Calculations with PBE in CP2K gave the surface energy, electron affinity, mean nearest-neighbour distance and minimum direct gap of 8 films that contain germanium, which are collected in the table.

```
crystal         crystal structure    film  surface energy (J/m²)  electron affinity (eV)  mean nearest-neighbour distance (Å)  minimum direct gap (eV)
SiGe2C(11-20)                P3m1   7.2 Å                   0.67                   4.625                                2.072                      0.6
Al2Ge2O7(001)                C2/c   4.6 Å                   1.30                   3.307                                1.709                      3.3
SiGeO4(010)                  Cmmm   6.1 Å                   0.72                   5.905                                1.796                      2.2
GeO2(100)                  rutile   8.9 Å                   0.80                   6.551                                1.878                      1.7
Si2GeN4(010)               P2_1/m   7.4 Å                   2.36                   5.054                                1.716                      0.8
GeSnO4(100)                  Cmmm  12.9 Å                   0.95                   7.580                                1.938                      0.4
GeSnTeS(010)                   Cm   8.4 Å                   0.24                   3.934                                2.625                      1.1
SiGe2Pb(11-20)               P3m1   8.3 Å                   0.60                   4.199                                2.504                      0.6
```

Of all entries, GeSnTeS(010) has the largest mean nearest-neighbour distance (2.625 Å) and Al2Ge2O7(001) the smallest (1.709 Å). As a tendency, the crystals whose mean nearest-neighbour distance is larger show a lower surface energy. GeSnO4(100) and SiGeO4(010) do not follow the tendency. The mean nearest-neighbour distance is 1.938 Å for GeSnO4(100) and 1.796 Å for SiGeO4(010), so larger for GeSnO4(100), while the surface energy of GeSnO4(100) (0.95 J/m²) is higher than that of SiGeO4(010) (0.72 J/m²).